Table of band gap and mean nearest-neighbour distance for sheets that contain oxygen

The table below gives the band gap and mean nearest-neighbour distance of 15 sheets that contain oxygen, as calculated with PBE in CP2K 2026.2.

```
crystal     band gap (eV)  mean nearest-neighbour distance (Å)
Sn3Se2S2O2           1.55                                2.385
ScFeCl2O2            0.20                                2.189
As2O3                3.91                                1.834
VO2                  0.00                                1.952
ReWO6                0.00                                1.803
CrMoO6               0.00                                1.749
ZnAl2O4              1.76                                1.807
Sn3SeS2O3            1.57                                2.308
NbO2                 0.00                                2.090
PtO2                 1.60                                2.057
TaO2                 0.00                                2.075
AlFeCl2O2            0.00                                2.079
TiNiBr2O2            0.24                                2.159
MoTeO6               0.00                                1.859
AlGaO3               1.39                                1.842
```

The largest mean nearest-neighbour distance in the table is found for Sn3Se2S2O2 (2.385 Å), and the smallest for CrMoO6 (1.749 Å). No clear relation between the band gap and the mean nearest-neighbour distance can be seen in this table.